A comparison of crystals that contain titanium by formation energy, mean nearest-neighbour distance and density

I used Quantum ESPRESSO with PBE to calculate the formation energy, mean nearest-neighbour distance and density for 10 crystals that contain titanium. The table gives the values I obtained. The column with the mean atomic mass only depends on the formula, so it is not a calculated result.

```
crystal,structure,formation energy (eV/atom),mean nearest-neighbour distance (Å),mean atomic mass (u),density (g/cm³)
HfTiGe2O8,C222,-2.35,1.93,41.6,5.8
TiFe2BiO6,R3,-1.67,2.00,46.5,6.5
CaHfTiPbO6,I-4,-2.81,2.11,57.0,7.4
Hf2TiO6,Immm,-3.20,2.14,55.6,8.8
TiGeN2,R-3m,-0.46,2.18,37.1,5.6
TiTa5C6,Pmmm,-0.73,2.22,85.4,12.8
TiCoAs,half-Heusler,-0.81,2.43,60.6,6.8
TiPdSi2,Pmc2_1,-0.48,2.48,52.6,5.9
Ba2ZrTiSe6,Pmm2,-1.51,2.73,88.8,5.3
TiW4,R-3m,-0.10,2.73,156.6,16.2
```

Crystals with a larger mean nearest-neighbour distance mostly have a higher mean atomic mass as well, though this is a tendency and not a strict rule. I noticed at least one case that does not fit. With 2.18 Å, the mean nearest-neighbour distance of TiGeN2 is larger than the 2.00 Å of TiFe2BiO6, but the mean atomic mass of TiGeN2 is lower, at 37.1 u against 46.5 u.

PBE usually gives volumes slightly larger than measured ones, and so densities that are slightly too low. Calculations of this kind say nothing about whether all of these crystals can be made, and a few of them have only been described on paper.